The transverse speed of sound and minimum optical phonon frequency of 19 crystals of space group Imm2 were computed in UPET at the PET-OMat-S level and are listed here.

```json
[
  {"crystal": "CoNiIrSi6", "transverse speed of sound (km/s)": 2.6, "min. optical phonon at Γ (cm⁻¹)": 104.51},
  {"crystal": "Fe2CoNi", "transverse speed of sound (km/s)": 2.3, "min. optical phonon at Γ (cm⁻¹)": 90.74},
  {"crystal": "Ga2BSb2As", "transverse speed of sound (km/s)": 2.5, "min. optical phonon at Γ (cm⁻¹)": 52.38},
  {"crystal": "Ga2InSb3", "transverse speed of sound (km/s)": 2.1, "min. optical phonon at Γ (cm⁻¹)": 43.81},
  {"crystal": "Ta5VC3N3", "transverse speed of sound (km/s)": 3.6, "min. optical phonon at Γ (cm⁻¹)": 117.08},
  {"crystal": "Sc2AlN3", "transverse speed of sound (km/s)": 4.2, "min. optical phonon at Γ (cm⁻¹)": 178.09},
  {"crystal": "ZrHf2V", "transverse speed of sound (km/s)": 1.5, "min. optical phonon at Γ (cm⁻¹)": 69.76},
  {"crystal": "GaInBP3", "transverse speed of sound (km/s)": 3.4, "min. optical phonon at Γ (cm⁻¹)": 71.08},
  {"crystal": "TiW3N2", "transverse speed of sound (km/s)": 2.8, "min. optical phonon at Γ (cm⁻¹)": 100.61},
  {"crystal": "In3Sb2P", "transverse speed of sound (km/s)": 2.1, "min. optical phonon at Γ (cm⁻¹)": 42.48},
  {"crystal": "LaCeAl2Si2", "transverse speed of sound (km/s)": 3.3, "min. optical phonon at Γ (cm⁻¹)": 103.59},
  {"crystal": "CoNiRuSi6", "transverse speed of sound (km/s)": 2.9, "min. optical phonon at Γ (cm⁻¹)": 115.63},
  {"crystal": "GaIn2Sb2P", "transverse speed of sound (km/s)": 2.2, "min. optical phonon at Γ (cm⁻¹)": 42.40},
  {"crystal": "Cu2GeTeS2", "transverse speed of sound (km/s)": 2.4, "min. optical phonon at Γ (cm⁻¹)": 65.27},
  {"crystal": "CoNiPt", "transverse speed of sound (km/s)": 2.6, "min. optical phonon at Γ (cm⁻¹)": 135.60},
  {"crystal": "ZnCd2Hg2Te5", "transverse speed of sound (km/s)": 1.5, "min. optical phonon at Γ (cm⁻¹)": 22.56},
  {"crystal": "Al4InSb5", "transverse speed of sound (km/s)": 2.4, "min. optical phonon at Γ (cm⁻¹)": 40.93},
  {"crystal": "GeSnPb", "transverse speed of sound (km/s)": 1.7, "min. optical phonon at Γ (cm⁻¹)": 32.68},
  {"crystal": "Al2CuAg", "transverse speed of sound (km/s)": 2.3, "min. optical phonon at Γ (cm⁻¹)": 89.92}
]
```

- In most pairs, the crystal with the higher minimum optical phonon frequency also has the higher transverse speed of sound.
- The tendency fails for ZrHf2V and Al4InSb5. Although ZrHf2V has the higher minimum optical phonon frequency, 69.76 cm⁻¹ against 40.93 cm⁻¹, its transverse speed of sound of 1.5 km/s is lower than the 2.4 km/s of Al4InSb5.
- With almost equal minimum optical phonon frequencies of 69.76 cm⁻¹ and 71.08 cm⁻¹, the crystals ZrHf2V and GaInBP3 still differ in transverse speed of sound, at 1.5 km/s and 3.4 km/s.
- A mean minimum optical phonon frequency of 131.93 cm⁻¹ holds for the 3 crystals that contain nitrogen. The remaining ones average 70.21 cm⁻¹.
- Of all entries, Sc2AlN3 reaches the highest minimum optical phonon frequency (178.09 cm⁻¹) and ZnCd2Hg2Te5 the lowest (22.56 cm⁻¹).